Table of refractive index and band gap for crystals that contain hafnium

Listed are 9 crystals that contain hafnium and their refractive index and band gap. The calculations used r2SCAN and were carried out in the unnamed plane-wave code.

\begin{tabular}{lrrr}
\hline
crystal & structure & long-wavelength refractive index & band gap (eV) \\
\hline
HfRhSb & half-Heusler & 3.8 & 1.2 \\
HfS2 & P2\_1/c & 3.1 & 1.2 \\
HfGe2N4 & I-42d & 2.6 & 3.1 \\
HfGe5N8 & I-4 & 2.4 & 1.9 \\
HfTiGe2O8 & Immm & 2.2 & 2.0 \\
Hf3SnO8 & P2 & 2.1 & 4.4 \\
Zr3HfO8 & C222 & 2.0 & 4.6 \\
HfSi3O8 & Immm & 1.9 & 4.3 \\
HfGeO4 & P6\_3mc & 1.5 & 5.2 \\
\hline
\end{tabular}

The refractive index is highest for HfRhSb, at 3.8, and lowest for HfGeO4, at 1.5. There is a broad trend in the table. A higher refractive index tends to go with a smaller band gap, though not in every case. HfGe2N4 and HfGe5N8 go against this. Although HfGe2N4 has the higher refractive index of the two (2.6 and 2.4), its band gap of 3.1 eV is larger than the 1.9 eV of HfGe5N8.